The following table covers 11 crystals of three elements. Their densities of states near the Fermi level are not measured values but results of r2SCAN calculations that I carried out with VASP. The crystal structures were relaxed beforehand with a different method, PBE. I obtained the mean atomic mass from the formula, not from the calculations.

| crystal | DOS within 0.2 eV of the Fermi level (states/eV per atom) | mean atomic mass (u) |
|---|---|---|
| CoNiSi4 (P4/mmm) | 0.18 | 38 |
| YGa5Co (P4/mmm) | 0.27 | 71 |
| Co2SiGe (C2/m) | 0.46 | 55 |
| Ti4TeSe3 (P-6m2) | 0.63 | 69 |
| HfWN (Cmmm) | 0.63 | 125 |
| HgBiO2 (P4mm) | 1.02 | 110 |
| Nb2MoN3 (P-3m1) | 0.55 | 54 |
| CoNiGe2 (Pmn2_1) | 0.34 | 66 |
| Co3Pt2W5 (P4/mmm) | 0.60 | 149 |
| In2CO (P3m1) | 0.18 | 64 |
| Si4Ge3C3 (Imm2) | 0.18 | 37 |

Taking the 3 crystals that contain silicon as a group, I obtain a mean density of states near the Fermi level of 0.27 states/eV per atom, against 0.53 states/eV per atom for all other entries. A higher density of states near the Fermi level usually goes together with a higher mean atomic mass in this table. Nb2MoN3 does not fit this tendency: its density of states near the Fermi level is higher than that of YGa5Co (0.55 states/eV per atom against 0.27 states/eV per atom), yet its mean atomic mass is lower (54 u against 71 u).